This table holds minimum direct gaps for 12 crystals that contain oxygen. The values come from AM05 calculations run in Quantum ESPRESSO 7.5. All structures used here come from a prior relaxation with PBEsol. Mean atomic masses are listed for reference. They follow from the formula alone.

```
crystal	structure	mean atomic mass (u)	minimum direct gap (eV)
Mg3BeO4	I-42m	18	3.97
MgO	wurtzite	20	3.45
ScAlGa2O6	R3	31	4.05
YInCu2O4	P-3m1	49	0.87
CoAgO2	P6_3/mmc	50	0.49
AgNbO3	cubic perovskite	50	1.59
HfMoO5	I4mm	51	0.94
W2MoO9	Cmmm	51	1.03
PbTiO3	P4mm	61	2.23
SrHfO3	cubic perovskite	63	3.99
HfO2	C2/m	70	5.32
HfPbO3	cubic perovskite	87	2.41
```

In this table, the mean atomic mass and the minimum direct gap are not related in any clear way. The largest minimum direct gap in the table belongs to HfO2, at 5.32 eV. At the other end is CoAgO2, with 0.49 eV.